**Maximum atomic spin moment and density of states near the Fermi level in a set of crystals of space group Pmm2**

Here I have collected maximum atomic spin moment and density of states near the Fermi level for 15 crystals of space group Pmm2. All values were calculated with PBE, using Quantum ESPRESSO 7.5. Before these calculations, all structures were relaxed with PBEsol.

| crystal | max. spin moment of an atom (μB) | DOS within 0.2 eV of the Fermi level (states/eV per atom) |
|---|---|---|
| V2AuBiO6 | 0.5 | 0.379 |
| MnCoNiPt | 3.2 | 0.964 |
| FeCo2Ni4Au | 2.7 | 1.002 |
| Mn2Co3Ni3 | 2.4 | 1.464 |
| FeNi6Pt | 2.9 | 1.241 |
| Fe2CoNi2Pt3 | 3.1 | 0.662 |
| Fe2Ni2PdPt3 | 3.2 | 0.848 |
| MnFe2Ni2Pt3 | 3.3 | 0.898 |
| Co3Cu3Sn2 | 1.1 | 0.923 |
| TaRuPb2O6 | 0.6 | 0.271 |
| FeCo2Ni4Cu | 2.7 | 0.912 |
| MnCoPdPt5 | 3.5 | 1.187 |
| Fe2Ni2AuPt3 | 3.2 | 0.895 |
| MnCoNi5Pd | 3.0 | 1.265 |
| FeNi | 2.7 | 0.823 |

Knowing the density of states near the Fermi level of a crystal here says little about its maximum atomic spin moment. The mean density of states near the Fermi level is 1.156 states/eV per atom for the 5 crystals that contain manganese and 0.796 states/eV per atom for the rest.